Point defects in crystals that contain ruthenium: distance to the site's neighbours and density of states near the Fermi level

This table covers 13 point defects in crystals that contain ruthenium. For each crystal it gives the distance to the site's neighbours and density of states near the Fermi level. The values come from calculations with PBE in GPAW.

```
crystal,crystal structure,defect,mean distance to neighbours (Å),DOS within 0.4 eV of the Fermi level (states/eV per atom)
Ru2SiGe,P4/mmm,25% As,2.597,0.3
CoNi2RuSi8,P2/m,"Zn-doped, cell of 24 atoms",2.508,0.3
Al2NiRu,P4/mmm,"Ir-doped, cell of 32 atoms",2.741,0.3
LiGa4Ru,P4/mmm,"Zn-doped, cell of 24 atoms",2.647,0.4
Ni2RuSi6,P-3m1,25% Fe,2.339,0.4
Ru2B3,P6_3/mmc,16.7% C,1.647,0.5
RuBiO3,R3c,16.7% P,2.234,0.6
IrRu3O8,Pmmm,12.5% N,1.932,0.6
Ru2O3,C2/c,16.7% F,2.224,0.6
SrNbRu2Si2,P4mm,"W-doped, cell of 24 atoms",2.782,0.7
CuRu3,P-6m2,25% Ag,2.739,0.8
TaNbRu2,P4/mmm,"25% W, −0.8% biaxial strain in the (001) plane",2.664,0.9
TaCo2Ru,P4/mmm,25% Pd,2.664,1.0
```

W-doped SrNbRu2Si2 has the largest distance to the site's neighbours, with 2.782 Å. Ru2B3 with 16.7% C has the smallest, with 1.647 Å. In this table the density of states near the Fermi level and the distance to the site's neighbours show no clear relation. Averaged over the 3 crystals that contain oxygen, the distance to the site's neighbours is 2.130 Å. Averaged over the others, it is 2.533 Å.